Calculated formation energy, density of states near the Fermi level and mean nearest-neighbour distance for crystals that contain ruthenium

This table covers 19 crystals that contain ruthenium. It shows formation energy, density of states near the Fermi level and mean nearest-neighbour distance. These were computed with PBEsol, using VASP 6.6.1.

<table>
<tr><th>crystal</th><th>formation energy (eV/atom)</th><th>DOS within 0.2 eV of the Fermi level (states/eV per atom)</th><th>mean nearest-neighbour distance (Å)</th></tr>
<tr><td>TaNbRuN3 (Amm2)</td><td>-0.72</td><td>0.359</td><td>2.149</td></tr>
<tr><td>Zr3Ru2WSi3 (Amm2)</td><td>-0.88</td><td>0.380</td><td>2.565</td></tr>
<tr><td>TiNbAl3IrRu4 (Amm2)</td><td>-0.69</td><td>0.390</td><td>2.558</td></tr>
<tr><td>Sr2RuSnO6 (Fm-3m)</td><td>-2.04</td><td>0.414</td><td>2.147</td></tr>
<tr><td>Al5Ni2IrRu2 (P4mm)</td><td>-0.73</td><td>0.452</td><td>2.521</td></tr>
<tr><td>LiIn2Ru (Heusler)</td><td>-0.16</td><td>0.493</td><td>2.783</td></tr>
<tr><td>HfTiRu4Si4 (P4/mmm)</td><td>-0.65</td><td>0.514</td><td>2.462</td></tr>
<tr><td>TiAlPtRu (P4mm)</td><td>-0.88</td><td>0.517</td><td>2.625</td></tr>
<tr><td>CoRuSn4 (P4/mmm)</td><td>-0.10</td><td>0.725</td><td>2.673</td></tr>
<tr><td>GdRu3Si2 (P6/mmm)</td><td>-0.67</td><td>0.876</td><td>2.535</td></tr>
<tr><td>CoRu7 (Amm2)</td><td>0.04</td><td>0.948</td><td>2.584</td></tr>
<tr><td>AlCuRu (I4mm)</td><td>-0.16</td><td>0.976</td><td>2.535</td></tr>
<tr><td>Ta2Co3PtRu2 (C2/m)</td><td>-0.29</td><td>0.981</td><td>2.632</td></tr>
<tr><td>TaRu2W (Pmmm)</td><td>-0.04</td><td>1.053</td><td>2.720</td></tr>
<tr><td>RhRu (WC type)</td><td>0.02</td><td>1.075</td><td>2.644</td></tr>
<tr><td>TaCo3Ru2 (P3m1)</td><td>0.20</td><td>1.121</td><td>2.502</td></tr>
<tr><td>TiTaCo3Ru3 (P4mm)</td><td>-0.21</td><td>1.172</td><td>2.562</td></tr>
<tr><td>Co2Rh3Ru (C2/m)</td><td>0.10</td><td>1.452</td><td>2.573</td></tr>
<tr><td>TiRuSb (half-Heusler)</td><td>-0.44</td><td>1.453</td><td>2.635</td></tr>
</table>

- The formation energy ranges from -2.04 eV/atom for Sr2RuSnO6 to 0.20 eV/atom for TaCo3Ru2.
- Density of states near the Fermi level and formation energy tend to go together. Where the density of states near the Fermi level is higher, the formation energy is usually higher too.
- The tendency does not hold for TiRuSb and CoRu7. The density of states near the Fermi level is 1.453 states/eV per atom for TiRuSb and 0.948 states/eV per atom for CoRu7. The formation energy is -0.44 eV/atom for TiRuSb and 0.04 eV/atom for CoRu7, so lower for TiRuSb.
- The mean formation energy is -0.04 eV/atom for the 6 crystals that contain cobalt, and -0.62 eV/atom for the others.